Table of electron affinity and band gap for films with (11-20) faces that contain oxygen

I ran HSE06@PBE calculations in GPAW for 9 films with (11-20) faces that contain oxygen, and the table gives their electron affinity and band gap. The geometries come from a prior relaxation carried out with r2SCAN.

\begin{tabular}{lrrrr}
\hline
crystal & crystal structure & film & electron affinity (eV) & band gap (eV) \\
\hline
NaLaO2(11-20) & R-3m & 5.4 Å & 1.328 & 3.1 \\
LuYO3(11-20) & P3m1 & 7.3 Å & 1.514 & 4.3 \\
CsClO3(11-20) & R3m & 9.5 Å & 0.783 & 6.6 \\
KIO3(11-20) & R3m & 12.3 Å & 2.587 & 4.2 \\
AlInO3(11-20) & R3m & 11.4 Å & 4.403 & 3.3 \\
La2SO2(11-20) & P-3m1 & 4.0 Å & 1.363 & 3.9 \\
Cs2O(11-20) & R-3m & 8.3 Å & 1.169 & 2.0 \\
MgZnO2(11-20) & P-6m2 & 3.5 Å & 3.031 & 3.1 \\
MgSiO3(11-20) & R3c & 9.7 Å & 2.288 & 5.5 \\
\hline
\end{tabular}

I see no clear connection between the band gap and the electron affinity of these crystals. At the top of the band gap range is CsClO3(11-20) with 6.6 eV, and at the bottom is Cs2O(11-20) with 2.0 eV.